# A survey of band gaps in crystals of space group I4/mmm

Listed below are 7 crystals of space group I4/mmm together with their band gaps, as calculated with PBEsol+D3 in GPAW. The geometries used here come from an earlier relaxation with PBEsol. The mean atomic mass is not a result of the calculations. It follows directly from the chemical formula.

```
crystal	mean atomic mass (u)	band gap (eV)
Ba4BiSb2AsO12	63	0.0
Ba2ZnN2	74	0.4
Bi2SeO2	106	0.4
CaC2	21	1.1
Na6SeS2	31	2.2
K6SeS2	42	2.2
Li6SeS2	21	3.0
```

The band gap is largest for Li6SeS2 (3.0 eV) and smallest for Ba4BiSb2AsO12 (0.0 eV). The mean atomic mass and the band gap broadly run against each other: where the mean atomic mass is higher, the band gap is usually smaller. A counterexample is provided by Bi2SeO2 and Ba4BiSb2AsO12. With a mean atomic mass of 106 u, Bi2SeO2 lies above Ba4BiSb2AsO12 at 63 u, but its band gap, at 0.4 eV, is larger than the 0.0 eV found for Ba4BiSb2AsO12.

Band gaps calculated with PBEsol+D3 are usually smaller than measured ones.